Maximum zone-centre phonon frequency without LO shift and minimum optical phonon frequency in crystals that contain selenium

The maximum zone-centre phonon frequency without LO shift and minimum optical phonon frequency shown here were calculated for 7 crystals that contain selenium with VASP at the LDA level. The mean atomic mass is not a calculated result. It follows from the chemical formula.

| crystal | structure | max. phonon at Γ, no LO shift (cm⁻¹) | mean atomic mass (u) | min. optical phonon at Γ (cm⁻¹) |
|---|---|---|---|---|
| SrTaSeO2 | P4/mmm | 511.3 | 76 | −121.05 |
| Sb4Te5Se | C2/m | 172.8 | 120 | 39.98 |
| SrSeS | Cc | 324.0 | 66 | 68.12 |
| K2Se | antifluorite | 133.3 | 52 | 127.47 |
| ZnCdTeSe | Pmm2 | 191.9 | 96 | 43.43 |
| Sn2SeS | R-3m | 185.0 | 87 | 39.00 |
| AlCd2AuSe4 | I-42m | 343.9 | 96 | 17.39 |

In general, the minimum optical phonon frequency decreases as the maximum zone-centre phonon frequency without LO shift increases, though not in every case. The trend does not always hold. SrSeS has a higher maximum zone-centre phonon frequency without LO shift than Sb4Te5Se (324.0 cm⁻¹ against 172.8 cm⁻¹), yet its minimum optical phonon frequency is higher: 68.12 cm⁻¹ compared with 39.98 cm⁻¹. K2Se has the highest minimum optical phonon frequency in the table (127.47 cm⁻¹), and SrTaSeO2 has the lowest minimum optical phonon frequency (−121.05 cm⁻¹).

The table reports imaginary phonon frequencies as negative numbers. Where one appears, the structure is not stable in this form.